### Calculated maximum gap near the Fermi level, distance to the site's neighbours and change in volume per atom of point defects in crystals that contain selenium

We calculated the maximum gap near the Fermi level, distance to the site's neighbours and change in volume per atom of 6 point defects in crystals that contain selenium with PBE+D3(BJ), using GPAW, and the results are collected in the following table.

```json
[
  {"crystal": "In2SeS", "crystal structure": "P-6m2", "defect": "25% Zn", "max. gap near the Fermi level (eV)": 0.48, "mean distance to neighbours (Å)": 2.4105, "change in volume (%)": -5.335},
  {"crystal": "GaInSeS", "crystal structure": "P-6m2", "defect": "Mg-doped, cell of 32 atoms", "max. gap near the Fermi level (eV)": 0.36, "mean distance to neighbours (Å)": 2.5852, "change in volume (%)": -1.320},
  {"crystal": "GaSe", "crystal structure": "P6_3/mmc", "defect": "Br-doped, +2.4% biaxial strain in the (0001) plane, cell of 32 atoms", "max. gap near the Fermi level (eV)": 0.28, "mean distance to neighbours (Å)": 2.6778, "change in volume (%)": -0.470},
  {"crystal": "SiSe2", "crystal structure": "Ibam", "defect": "12.5% B", "max. gap near the Fermi level (eV)": 1.25, "mean distance to neighbours (Å)": 2.0803, "change in volume (%)": -2.802},
  {"crystal": "Ga2TeSe", "crystal structure": "R3m", "defect": "25% Cl, −1% biaxial strain in the (0001) plane", "max. gap near the Fermi level (eV)": 0.30, "mean distance to neighbours (Å)": 2.6035, "change in volume (%)": -0.322},
  {"crystal": "Ga8Se7S", "crystal structure": "P3m1", "defect": "4.76% As", "max. gap near the Fermi level (eV)": 0.52, "mean distance to neighbours (Å)": 2.4174, "change in volume (%)": -0.656}
]
```

The largest maximum gap near the Fermi level in the table is that of SiSe2 with 12.5% B, at 1.25 eV, whereas Br-doped GaSe, at 0.28 eV, has the smallest. The distance to the site's neighbours tends to be smaller where the maximum gap near the Fermi level is larger, although the trend is not strict. An exception is Ga8Se7S with 4.76% As: its maximum gap near the Fermi level (0.52 eV) is larger than that of In2SeS with 25% Zn (0.48 eV), yet its distance to the site's neighbours (2.4174 Å) is larger than that of In2SeS with 25% Zn (2.4105 Å).